Here are 12 crystals that contain arsenic with their bulk modulus, formation energy, Young's modulus and density, calculated with PET-OMAD-S using UPET 0.3.1.

| crystal | structure | bulk modulus (GPa) | formation energy (eV/atom) | Young's modulus (GPa) | density (g/cm³) |
|---|---|---|---|---|---|
| Al2Ga3SbAs4 | Imm2 | 59.98 | -0.2928 | 87 | 4.75 |
| AlGa3InAs5 | Cm | 61.08 | -0.3020 | 84 | 5.06 |
| Ga6As4PN | Cm | 74.91 | -0.2485 | 106 | 5.26 |
| Ga5SbAs4 | I-4m2 | 58.78 | -0.2603 | 88 | 5.37 |
| Al2InBiAs2 | P3m1 | 51.84 | -0.1451 | 52 | 5.40 |
| AlGa5In2As6N2 | Cm | 75.39 | -0.2481 | 99 | 5.46 |
| Ge3As4 | Fd-3m | 65.94 | 0.2049 | 37 | 5.56 |
| In3Sb2As | I-4m2 | 45.53 | -0.1021 | 56 | 5.66 |
| Ge5As3 | Pm-3m | 78.17 | 0.0921 | 75 | 6.40 |
| Zr4As3N | Pm-3m | 138.28 | -1.0092 | 160 | 6.97 |
| HgAs2 | I4_122 | 38.61 | 0.0555 | 44 | 7.65 |
| Ti2AlPt2As | Pmn2_1 | 166.38 | -0.8084 | 166 | 10.56 |

Where the Young's modulus is higher, the formation energy tends to be lower. Ga6As4PN doesn't follow this. Its Young's modulus is higher than that of AlGa3InAs5 (106 GPa against 84 GPa), yet its formation energy, -0.2485 eV/atom, is higher than the -0.3020 eV/atom of AlGa3InAs5.